This table contains 10 crystals of space group Cmm2 that contain sulfur. Their mean nearest-neighbour distance and lattice parameter b were computed with PBE in GPAW 26.7.0.

| crystal | mean nearest-neighbour distance (Å) | b (Å) |
|---|---|---|
| In8Te6SeS | 2.92 | 12.034 |
| Rb2K2SeS4 | 2.80 | 9.525 |
| TaAg3Te2S2 | 2.52 | 9.255 |
| TaCuAg2Te2S2 | 2.46 | 9.169 |
| CdHg3Te2S2 | 2.67 | 8.936 |
| ZnCd3Te2S2 | 2.55 | 8.756 |
| ZrHfTi2S8 | 2.40 | 8.504 |
| TaCu3Te2S2 | 2.42 | 8.402 |
| Zn3Cd3C2S2 | 2.26 | 8.142 |
| Zn3CdSe2S2 | 2.43 | 8.084 |

A general tendency is observed for the mean nearest-neighbour distance and the lattice parameter b to rise together. An exception is formed by CdHg3Te2S2 and TaAg3Te2S2: CdHg3Te2S2 has the larger mean nearest-neighbour distance (2.67 Å against 2.52 Å), yet its lattice parameter b is smaller (8.936 Å against 9.255 Å). A similar exception is presented by ZnCd3Te2S2 in comparison with TaCuAg2Te2S2. Although a larger mean nearest-neighbour distance is computed for ZnCd3Te2S2 (2.55 Å, against 2.46 Å for TaCuAg2Te2S2), a lattice parameter b of 8.756 Å is obtained, which is smaller than the value of 9.169 Å for TaCuAg2Te2S2. The largest mean nearest-neighbour distance in the table is found for In8Te6SeS (2.92 Å), the smallest for Zn3Cd3C2S2 (2.26 Å).